The table lists gap between filled and empty levels and defect formation energy for 15 oxygen vacancies. All values were calculated with PBE in Quantum ESPRESSO 7.5.

| crystal | crystal structure | defect | gap between filled and empty levels (eV) | defect formation energy (eV) |
|---|---|---|---|---|
| SiGeO4 | I-4 | O vacancy, cell of 29 atoms | 4.28 | 3.756 |
| GaBO3 | R-3c | O vacancy, cell of 39 atoms | 2.89 | 5.654 |
| MgSiO3 | R32 | O vacancy (next to 2 Mg and 2 Si), cell of 39 atoms | 2.77 | 6.022 |
| AlGaO3 | R32 | O vacancy (site 1 of 2), cell of 39 atoms | 2.29 | 5.960 |
| In2Ge2O7 | C2/m | O vacancy (site 2 of 3), cell of 32 atoms | 1.92 | 2.784 |
| GeO2 | Pa-3 | O vacancy, cell of 23 atoms | 1.03 | 3.797 |
| Mg2ZnO3 | P-3m1 | O vacancy (next to 6 Mg), +1.2% biaxial strain in the (0001) plane, cell of 23 atoms | 1.01 | 6.577 |
| NaLiTaNbO6 | C2 | O vacancy (site 2 of 3), cell of 29 atoms | 0.98 | 5.689 |
| La2ScAlO6 | R-3 | O vacancy, cell of 29 atoms | 0.98 | 6.101 |
| Li2TaNbO6 | R3 | O vacancy (site 2 of 2), cell of 39 atoms | 0.44 | 6.108 |
| AlGaIn2O6 | P-6m2 | O vacancy (next to 1 Al), cell of 29 atoms | 0.41 | 4.441 |
| ZrTiO4 | Pmc2_1 | O vacancy (next to 2 Ti), cell of 23 atoms | 0.39 | 5.837 |
| ScNbO4 | Pmc2_1 | O vacancy (site 2 of 4), cell of 23 atoms | 0.25 | 5.136 |
| TaNbAl2Pb4O12 | I4/mmm | O vacancy (next to 1 Al and 1 Nb), cell of 39 atoms | 0.00 | 5.044 |
| ZrHfTi2O8 | Cmm2 | O vacancy (site 4 of 4), cell of 23 atoms | 0.00 | 5.658 |

No clear link between defect formation energy and gap between filled and empty levels appears here. By defect formation energy, the O vacancy in SiGeO4 and the O vacancy in GeO2 are almost equal (3.756 eV and 3.797 eV). By gap between filled and empty levels, they are not: 4.28 eV against 1.03 eV. Of the crystals listed, 3 contain germanium. On average their defect formation energy is 3.446 eV, against 5.686 eV for the rest. Defect formation energy spans from 2.784 eV for the O vacancy in In2Ge2O7 to 6.577 eV for the O vacancy in Mg2ZnO3. So the O vacancy in Mg2ZnO3 has the highest defect formation energy and the O vacancy in In2Ge2O7 the lowest defect formation energy.